## Calculated density and mean nearest-neighbour distance for crystals that contain oxygen

The following table gathers the density and mean nearest-neighbour distance of 11 crystals that contain oxygen. All values come from calculations with PBE+D3(BJ), carried out in CP2K.

| crystal | structure | density (g/cm³) | mean nearest-neighbour distance (Å) |
|---|---|---|---|
| CsSbH2O4 | P2_1 | 3.70 | 1.5198 |
| GeO2 | P6_222 | 3.49 | 1.7440 |
| MgSiO3 | R3c | 3.91 | 1.8184 |
| AlCuO2 | R-3m | 5.07 | 1.8914 |
| LiIO4 | I4_1/a | 4.36 | 1.9145 |
| Ga3InO6 | Cm | 5.98 | 1.9333 |
| TeO2 | P4_32_12 | 5.96 | 1.9915 |
| SrSb2O6 | P-31m | 5.25 | 2.0963 |
| BaCuSnO4 | I4mm | 6.40 | 2.1409 |
| PbO2 | rutile | 9.05 | 2.1951 |
| Cs3CuO | P6_3/mmc | 4.08 | 3.0563 |

We can see a general tendency here: where the density is higher, the mean nearest-neighbour distance is mostly larger as well. Looking closely, Ga3InO6 and Cs3CuO do not fit the pattern. The density is 5.98 g/cm³ for Ga3InO6 and 4.08 g/cm³ for Cs3CuO, while the mean nearest-neighbour distance is 1.9333 Å for Ga3InO6 and 3.0563 Å for Cs3CuO, so the mean nearest-neighbour distance of Ga3InO6 is smaller. Of the crystals in the table, Cs3CuO has the largest mean nearest-neighbour distance, 3.0563 Å, and CsSbH2O4 the smallest, 1.5198 Å.